Calculated effective hole mass and minimum direct gap for crystals of space group Cm

The data set contains 13 crystals of space group Cm. For each, the effective hole mass and minimum direct gap were calculated with PBE, using CP2K. Before the present calculations, each structure was relaxed with PBEsol.

```
crystal     hole mass (mₑ)  minimum direct gap (eV)
Ge5Te3S2             0.070                     0.47
Al2InSb3             0.147                     0.69
Al4AsP3              0.323                     1.74
Sc5AlN6              0.371                     1.57
InBN2                0.389                     0.93
YSc2InN4             0.421                     0.77
Sc3AlGaN5            0.464                     1.41
ZrSnPb2O6            0.629                     2.45
CdPbSe2              0.683                     1.23
CdPbS2               0.944                     1.34
Ba3HfTi2O9           1.175                     2.40
Y2HfTiO7             1.548                     4.36
ScAl3Ga2N6           1.599                     3.17
```

Crystals with a larger minimum direct gap tend to have a larger effective hole mass as well, although the relation is not strict. One case that departs from this is Al4AsP3, whose minimum direct gap of 1.74 eV exceeds the 1.23 eV of CdPbSe2, while its effective hole mass of 0.323 mₑ is smaller than the 0.683 mₑ of CdPbSe2. Of the crystals listed, 3 contain oxygen. Their mean minimum direct gap is 3.07 eV, against 1.33 eV for the remainder.